Results for crystals that contain cobalt: volume per atom, degree of spin polarisation near the Fermi level and density

In the table below are the volume per atom, degree of spin polarisation near the Fermi level and density of 7 crystals that contain cobalt. These values were not taken from elsewhere but calculated by us with revTPSS in VASP. The mean atomic mass depends only on the formula, so it is not an outcome of the calculations.

```json
[
  {"crystal": "Fe2CoPb", "structure": "F-43m", "mean atomic mass (u)": 94.5, "volume per atom (Å³)": 13.52, "degree of spin polarisation (%)": 43.44, "density (g/cm³)": 11.6},
  {"crystal": "Co2Cu4PdPt", "structure": "P4mm", "mean atomic mass (u)": 84.2, "volume per atom (Å³)": 12.08, "degree of spin polarisation (%)": 45.17, "density (g/cm³)": 11.6},
  {"crystal": "Fe2CoSn", "structure": "F-43m", "mean atomic mass (u)": 72.3, "volume per atom (Å³)": 12.79, "degree of spin polarisation (%)": 25.88, "density (g/cm³)": 9.4},
  {"crystal": "GaFe2Co", "structure": "F-43m", "mean atomic mass (u)": 60.1, "volume per atom (Å³)": 11.24, "degree of spin polarisation (%)": 37.86, "density (g/cm³)": 8.9},
  {"crystal": "FeCo", "structure": "CsCl type", "mean atomic mass (u)": 57.4, "volume per atom (Å³)": 11.07, "degree of spin polarisation (%)": 53.55, "density (g/cm³)": 8.6},
  {"crystal": "TiCo", "structure": "CsCl type", "mean atomic mass (u)": 53.4, "volume per atom (Å³)": 12.87, "degree of spin polarisation (%)": 65.29, "density (g/cm³)": 6.9},
  {"crystal": "BeCo", "structure": "CsCl type", "mean atomic mass (u)": 34.0, "volume per atom (Å³)": 8.46, "degree of spin polarisation (%)": 55.87, "density (g/cm³)": 6.7}
]
```

In most cases, the crystals whose degree of spin polarisation near the Fermi level is higher are those whose mean atomic mass is lower. Against this trend, Fe2CoPb combines a higher degree of spin polarisation near the Fermi level than Fe2CoSn (43.44 % versus 25.88 %) with a mean atomic mass that is higher (94.5 u versus 72.3 u). For the rest of the table the mean degree of spin polarisation near the Fermi level is 55.44 %, whereas for the 4 crystals that contain iron it is 40.18 %.